Band gaps for a set of crystals with the wurtzite structure

Below are 11 crystals with the wurtzite structure. Their band gaps come from HSE06@PBE calculations run in GPAW 26.7.0. All structures used here come from an earlier relaxation with PBEsol. The column for mean atomic mass is taken from the formula alone.

| crystal | mean atomic mass (u) | band gap (eV) |
|---|---|---|
| InP | 72.90 | 1.42 |
| CdSe | 95.69 | 1.45 |
| AlSb | 74.37 | 1.60 |
| BAs | 42.87 | 1.77 |
| ZnO | 40.69 | 2.57 |
| AgCl | 71.66 | 2.61 |
| AlP | 28.98 | 2.68 |
| GeC | 42.32 | 3.21 |
| ZnS | 48.72 | 3.47 |
| MgO | 20.15 | 5.07 |
| BN | 12.41 | 6.59 |

Crystals with a larger band gap mostly have a lower mean atomic mass, though not in every case. Compare ZnS and ZnO: the band gap is 3.47 eV for ZnS and 2.57 eV for ZnO, while the mean atomic mass is 48.72 u and 40.69 u. So here the larger band gap goes with the higher mean atomic mass. A further case is AgCl compared with BAs. Although AgCl has the larger band gap of the two, at 2.61 eV against 1.77 eV, it shows the higher mean atomic mass, 71.66 u against 42.87 u.